# Band gap and ionisation energy of films with (0001) faces

The following table gives calculated values for the band gap and ionisation energy of 10 films with (0001) faces. All values come from PBE+D3(BJ) calculations performed in GPAW 26.7.0. The crystal structures used in these calculations had previously been relaxed with PBEsol.

| crystal | crystal structure | film | band gap (eV) | ionisation energy (eV) |
|---|---|---|---|---|
| Si15Sb2N18(0001) | – | 7 Å, Sb at the surface | 1.5 | 5.22 |
| Si15As2N18(0001) | – | 7 Å, As at the surface | 1.2 | 5.33 |
| Te(0001) | P3_221 | 6.0 Å | 0.5 | 5.43 |
| Si3N4(0001) | – | 7 Å, N at the surface | 2.0 | 5.77 |
| Si15P2N18(0001) | – | 7 Å, P at the surface | 1.5 | 5.80 |
| Si2SeO3(0001) | – | 7 Å, Se at the surface | 2.4 | 6.44 |
| Al2O3(0001) | R-3c | 10.8 Å | 4.9 | 6.55 |
| Si2SO3(0001) | – | 7 Å, S at the surface | 2.9 | 7.15 |
| GeO2(0001) | P3_121 | 5.7 Å | 2.2 | 7.87 |
| SiO2(0001) | P3_221 | 16.3 Å | 4.0 | 8.12 |

At the upper end of the range of band gaps stands Al2O3(0001) with 4.9 eV, and at the lower end Te(0001) with 0.5 eV. A larger band gap is usually accompanied by a higher ionisation energy in this table.

An exception is Si15Sb2N18(0001) compared with Te(0001). Its band gap is larger: 1.5 eV versus 0.5 eV. Its ionisation energy is lower: 5.22 eV versus 5.43 eV. For the 5 crystals that contain oxygen, the band gap averages 3.3 eV. The other crystals have a mean value of 1.3 eV.